This table covers 12 crystals of three elements. Their band gap, volume per atom and density come from revTPSS calculations run in VASP 6.6.1. The mean atomic mass column is derived from each formula rather than computed.

```
crystal,structure,mean atomic mass (u),band gap (eV),volume per atom (Å³),density (g/cm³)
B2PN,P3m1,16.7,0.20,8.772,3.15
WMoN2,Pmm2,77.0,0.00,10.131,12.61
Sc2GaN3,P-3m1,33.6,0.77,10.834,5.15
LuNbO4,P-4m2,55.3,1.47,10.876,8.45
HfSnO4,P-4m2,60.2,1.90,11.253,8.88
ZrGeN2,P4/mmm,48.0,0.00,12.033,6.62
Ti2PI,P-6m2,63.4,0.00,18.268,5.76
Si3Ge4C,Pm,48.3,0.00,18.729,4.29
Zr2HfS6,P-3m1,61.5,0.00,18.876,5.41
Na3NbS4,I-43m,36.3,1.91,22.614,2.66
Mg4Se3S,R3m,45.8,2.88,25.610,2.97
Ga3InSb4,P-43m,101.4,0.00,30.377,5.54
```

The density and the mean atomic mass mostly rise together across the table. HfSnO4 and Ga3InSb4 run against this tendency: HfSnO4 has the higher density (8.88 g/cm³ against 5.54 g/cm³), yet its mean atomic mass is lower, 60.2 u against 101.4 u. Ga3InSb4 is less dense than HfSnO4 although its atoms are heavier. The reason is volume: each atom of Ga3InSb4 occupies 30.377 Å³, against 11.253 Å³ for HfSnO4. Since density is mean atomic mass over volume per atom, the extra volume outweighs the extra mass. The comparison of ZrGeN2 with Zr2HfS6 gives one more exception. Although ZrGeN2 has the higher density (6.62 g/cm³ against 5.41 g/cm³), its mean atomic mass is lower than that of Zr2HfS6 (48.0 u against 61.5 u). Heavier atoms would raise the density of Zr2HfS6, but they take up more room: 18.876 Å³ per atom for Zr2HfS6, 12.033 Å³ for ZrGeN2. As density is mean atomic mass over volume per atom, the volume wins and Zr2HfS6 is less dense. The density ranges from 2.66 g/cm³ for Na3NbS4 to 12.61 g/cm³ for WMoN2. For the rest of the table the mean density is 6.72 g/cm³, compared with 3.68 g/cm³ for the 3 crystals that contain sulfur.